Using r2SCAN in the unnamed code, we obtain the band gap and electronic permittivity of 7 crystals that contain sodium. The table below lists the results.

| crystal | band gap (eV) | electronic relative permittivity |
|---|---|---|
| NaYSe2 (R-3m) | 2.285 | 5.36 |
| Na4HgP2 (R-3m) | 1.249 | 5.29 |
| NaYS2 (R-3m) | 2.709 | 4.74 |
| NaLiTe (P4/nmm) | 2.938 | 4.63 |
| BaNa2SiS4 (I-42m) | 3.346 | 3.95 |
| NaYO2 (R-3m) | 5.160 | 3.35 |
| Na3NbO8 (I-42m) | 3.245 | 2.75 |

The electronic permittivity and the band gap largely run against each other: a higher electronic permittivity usually comes with a smaller band gap. The tendency does not hold for NaYSe2 and Na4HgP2. With 5.36 against 5.29, NaYSe2 has the higher electronic permittivity, yet its band gap is larger: 2.285 eV against 1.249 eV. The electronic permittivity is highest for NaYSe2, at 5.36, and lowest for Na3NbO8, at 2.75.